### Crystals of space group I-4 compared by elastic constant C11, minimum optical phonon frequency and elastic constant C13

Each row of the table belongs to one of 10 crystals of space group I-4 and gives elastic constant C11, minimum optical phonon frequency and elastic constant C13, calculated with PET-OMat-S in UPET 0.3.1.

| crystal | C11 (GPa) | min. optical phonon at Γ (cm⁻¹) | C13 (GPa) |
|---|---|---|---|
| MnGaCu2Te4 | 58.2 | 52.8 | 41.8 |
| LiIn2AgS4 | 55.8 | 50.6 | 36.4 |
| AlInCu2Te4 | 62.2 | 48.3 | 37.5 |
| Li2BeSnS4 | 63.6 | 119.4 | 36.9 |
| Na2AlGaS4 | 73.3 | 90.6 | 32.1 |
| LiIn2AgTe4 | 34.3 | 31.8 | 23.3 |
| LiIn2AgSe4 | 46.5 | 40.1 | 30.3 |
| MgSi2GeP4 | 115.8 | 101.7 | 44.8 |
| HfC5N8 | 136.2 | 137.4 | 84.2 |
| SrCdSn2P4 | 69.9 | 44.9 | 39.9 |

The elastic constant C11 and the minimum optical phonon frequency tend to rise together: a crystal whose elastic constant C11 is higher usually has a higher minimum optical phonon frequency. Compare SrCdSn2P4 with MnGaCu2Te4: SrCdSn2P4 has the higher elastic constant C11, 69.9 GPa against 58.2 GPa, and still its minimum optical phonon frequency (44.9 cm⁻¹) is lower than that of MnGaCu2Te4 (52.8 cm⁻¹).